The table collects r2SCAN+D3(BJ) results from GPAW 26.7.0 for the ionisation energy and electron affinity of 8 single layers. Before these calculations, the crystal structures are relaxed with PBEsol.

| crystal | ionisation energy (eV) | electron affinity (eV) |
|---|---|---|
| As2S3 | 5.84 | 3.36 |
| Mg3Br5Cl | 7.72 | 1.82 |
| SnO | 5.70 | 2.84 |
| AgCl | 7.11 | 4.78 |
| AgI | 5.84 | 3.29 |
| GaInSeS | 6.14 | 4.26 |
| AgBr | 6.65 | 4.39 |
| MgBr2 | 7.72 | 1.89 |

No consistent trend links the electron affinity to the ionisation energy among the crystals listed. With 4.78 eV, AgCl tops the table in electron affinity, and Mg3Br5Cl comes last with 1.82 eV.